### Results for point defects in crystals that contain sulfur: outward shift of the neighbours, defect formation energy, maximum shift of a host atom and gap between filled and empty levels

The table below lists outward shift of the neighbours, defect formation energy, maximum shift of a host atom and gap between filled and empty levels for 9 point defects in crystals that contain sulfur, all calculated with PBEsol in the unnamed code.

| crystal | crystal structure | defect | mean outward shift of neighbours (Å) | defect formation energy (eV) | max. shift of a host atom (Å) | gap between filled and empty levels (eV) |
|---|---|---|---|---|---|---|
| Al2H2SO3 | – | O vacancy (site 3 of 3), sheet, cell of 31 atoms | -1.00 | 4.383 | 1.007 | 2.0 |
| Na6S5O | P31m | Na vacancy (11-fold site), cell of 35 atoms | 0.67 | 2.034 | 0.703 | 0.0 |
| Zn2SeS | R3m | Se vacancy, cell of 27 atoms | -0.31 | 3.127 | 0.612 | 2.1 |
| ZrAg3Bi3S8 | R-3m | Ag-on-Bi antisite, cell of 30 atoms | -0.09 | 1.409 | 0.610 | 0.0 |
| ZnS | R3m | S vacancy (site 5 of 5), cell of 29 atoms | -0.26 | 2.051 | 0.517 | 2.0 |
| CdSbS2Br | C2/m | Br vacancy, cell of 29 atoms | 0.31 | 2.596 | 0.309 | 0.0 |
| RbLaS2 | R-3m | La vacancy, cell of 27 atoms | 0.27 | 10.247 | 0.275 | 0.0 |
| Cd6Se5S | R3 | S-on-Se antisite (site 2 of 3), cell of 24 atoms | -0.09 | -0.110 | 0.088 | 0.6 |
| FeS2 | Pnnm | Fe vacancy, cell of 47 atoms | 0.04 | 3.495 | 0.066 | 0.0 |

The Na vacancy in Na6S5O comes out on top for outward shift of the neighbours with 0.67 Å, while the O vacancy in Al2H2SO3 sits at the bottom with -1.00 Å. In most cases a larger gap between filled and empty levels goes along with a smaller outward shift of the neighbours. Compare the Se vacancy in Zn2SeS with the O vacancy in Al2H2SO3: the Se vacancy in Zn2SeS has the larger gap between filled and empty levels, 2.1 eV against 2.0 eV, and still its outward shift of the neighbours is larger, -0.31 Å against -1.00 Å.